# Calculated degree of spin polarisation near the Fermi level, density of states near the Fermi level and maximum atomic spin moment for crystals that contain tin

Table of degree of spin polarisation near the Fermi level, density of states near the Fermi level and maximum atomic spin moment, calculated with PBE in FLEUR MaX-R8.1, covering 20 crystals that contain tin. Before these runs the structures were relaxed with a different method, PBEsol.

```
crystal	structure	degree of spin polarisation (%)	DOS within 0.2 eV of the Fermi level (states/eV per atom)	max. spin moment of an atom (μB)
Cr3Fe3Sn2	Amm2	14	0.82	2.1
FeCo2Sn3	Cmmm	57	0.99	1.5
HoOs2Sn2	I4/mmm	81	4.24	3.5
Fe3RuSn4	R3	67	0.93	1.7
Co3NiSiSn	P3m1	34	1.00	0.7
Mn3Fe3Sn2	P-6m2	26	0.77	1.9
Mn3Co3Sn2	P4mm	29	1.09	2.6
CoNiCuSn	F-43m	28	0.87	0.5
MnSn2	I4/mcm	33	0.52	2.3
MnFeCoSn	F-43m	71	0.79	2.8
Mn2GaCo4Sn	R-3m	77	0.44	2.8
Co2AgSn	Pmm2	65	1.30	1.4
Mn3Fe3GeSn	P-6m2	26	0.77	1.8
V2SnPbO6	Fm-3m	14	0.35	0.3
MnNi2Sn	Heusler	28	0.66	3.4
MnRh2Sn	Heusler	9	0.49	3.7
Mn3Ir3Sn2	P4mm	12	0.88	2.8
VMn2Sn	Heusler	86	0.61	0.8
Mn3Sn	I4/mmm	68	0.60	3.1
MnAl2ReSn2	P-4m2	31	0.34	2.7
```

The largest maximum atomic spin moment in the table is that of MnRh2Sn (3.7 μB), the smallest that of V2SnPbO6 (0.3 μB). In this table the density of states near the Fermi level and the maximum atomic spin moment show no clear relation. Similar density of states near the Fermi level, different maximum atomic spin moment: VMn2Sn has 0.61 states/eV per atom and 0.8 μB, Mn3Sn has 0.60 states/eV per atom and 3.1 μB.